## Crystals of space group P-43m and their band gap and lattice parameter a

The following table gives the band gap and lattice parameter a of 15 crystals of space group P-43m, as calculated with WC in Quantum ESPRESSO 7.5.

```
crystal    band gap (eV)  a (Å)
SiGeC4N8            4.38  6.781
Hg3PbTe4            0.00  6.711
MgHg3Te4            0.00  6.515
Na2Zn3Te4           0.91  6.436
ZnHg3Te4            0.00  6.418
Ga3InSb4            0.00  6.219
SiGe4Sn3            0.00  5.956
Mg3ZnSe4            2.04  5.864
AlIn3P4             1.12  5.772
Ta3SiGe4            0.00  5.750
MgZn3Se4            1.42  5.709
Ga3InP4             1.10  5.560
Ga3SbN4             0.00  4.720
Ga3InN4             0.90  4.624
GaAl3N4             3.31  4.414
```

The lattice parameter a was largest for SiGeC4N8, at 6.781 Å, and smallest for GaAl3N4, at 4.414 Å. The values in the table gave no indication that the lattice parameter a depended on the band gap in a systematic way. A mean lattice parameter a of 5.107 Å was found for the 5 crystals that contain gallium, and one of 6.191 Å for the rest. The band gap was almost equal for Na2Zn3Te4 (0.91 eV) and Ga3InN4 (0.90 eV), whereas the lattice parameter a was 6.436 Å for the former and 4.624 Å for the latter.